Calculated band gap, density of states near the Fermi level and surface energy of films with (100) faces that contain mercury

Below are 6 films with (100) faces that contain mercury with their band gap, density of states near the Fermi level and surface energy, each calculated with PBEsol using Quantum ESPRESSO.

```
crystal	crystal structure	film	band gap (eV)	DOS within 0.2 eV of the Fermi level (states/eV per atom)	surface energy (J/m²)
Hg(100)	I4/mmm	13.3 Å	0.00	0.20	0.36
HgTe(100)	I-4m2	11.8 Å	0.00	0.32	0.18
RbHg2(100)	Imma	10.6 Å	0.00	0.53	0.28
InHg2(100)	I4/mmm	5.5 Å	0.00	0.57	0.50
In2Hg(100)	I4/mmm	3.4 Å	0.00	0.65	0.54
Ca3Hg2(100)	P4/mbm	4.2 Å	0.00	0.85	0.75
```

Crystals with a higher density of states near the Fermi level tend to have a higher surface energy as well, though not in every case. Compared with Hg(100), HgTe(100) has a higher density of states near the Fermi level (0.32 states/eV per atom against 0.20 states/eV per atom) and still a surface energy that is lower (0.18 J/m² against 0.36 J/m²). The table places Ca3Hg2(100) at the top in surface energy with 0.75 J/m² and HgTe(100) at the bottom with 0.18 J/m².